Calculated longitudinal speed of sound, minimum direct gap and transverse speed of sound for crystals that contain germanium

For 11 crystals that contain germanium, longitudinal speed of sound, minimum direct gap and transverse speed of sound were calculated with LDA in the unnamed plane-wave code and are given in the table.

```
crystal     structure  longitudinal speed of sound (km/s)  minimum direct gap (eV)  transverse speed of sound (km/s)
GeTe              R3m                                3.82                    0.475                              2.34
GeTe        rock salt                                4.35                    0.164                              2.73
Ti2Pt2SiGe      P-4m2                                5.32                    0.892                              2.69
YNbSiGeS8       I-4m2                                6.19                    0.761                              3.17
Si3Ge            P2/m                                7.31                    0.480                              4.35
LaNbSiGeO8      I-4m2                                7.46                    2.733                              3.71
MgGeO3            R-3                                8.10                    4.387                              4.58
ZrGe3O8          Cmmm                                8.12                    2.087                              4.47
YNbSiGeO8       I-4m2                                8.18                    3.251                              4.26
NbAlSiGeO8      I-4m2                                8.31                    3.854                              3.88
ScNbSiGeO8      I-4m2                                8.66                    3.522                              4.52
```

Where the longitudinal speed of sound was higher, the minimum direct gap was mostly larger too. Against this tendency, Si3Ge had a higher longitudinal speed of sound than Ti2Pt2SiGe (7.31 km/s and 5.32 km/s) but a smaller minimum direct gap (0.480 eV and 0.892 eV). Likewise, YNbSiGeO8 had a higher longitudinal speed of sound than MgGeO3 (8.18 km/s against 8.10 km/s), while the minimum direct gap of YNbSiGeO8 (3.251 eV) was smaller than that of MgGeO3 (4.387 eV). Down the group (ScNbSiGeO8 3.522 eV, YNbSiGeO8 3.251 eV, LaNbSiGeO8 2.733 eV), the minimum direct gap went down step by step.